I computed the volumes per atom for 11 crystals of space group Immm with PBE, using VASP 6.6.1, and collect the results in the following table. I did not calculate the mean atomic mass. It is fixed by the chemical formula alone.

| crystal | volume per atom (Å³) | mean atomic mass (u) |
|---|---|---|
| Li2TiO3 | 8.79 | 18.29 |
| Zr2Hf3N5 | 11.85 | 78.80 |
| Zr4Hf3N7 | 11.94 | 71.32 |
| YFe10Si2 | 12.61 | 54.12 |
| HoCr6Al6 | 14.78 | 49.14 |
| Tb3Ga8Ni2Ir | 17.65 | 96.01 |
| La3Co4Si4 | 18.16 | 69.53 |
| TmFeSn2 | 21.94 | 115.55 |
| Hf2TiSe6 | 22.67 | 97.63 |
| Sn3SeS2 | 25.76 | 83.20 |
| AlIn5Sb6 | 27.55 | 110.97 |

In most cases, the crystal with the larger volume per atom also has the higher mean atomic mass. One counterexample is HoCr6Al6 compared with Zr2Hf3N5. Its volume per atom is larger (14.78 Å³ versus 11.85 Å³), while its mean atomic mass is lower (49.14 u versus 78.80 u). Among these crystals, the volume per atom of AlIn5Sb6 is largest, at 27.55 Å³, while that of Li2TiO3 is smallest, at 8.79 Å³.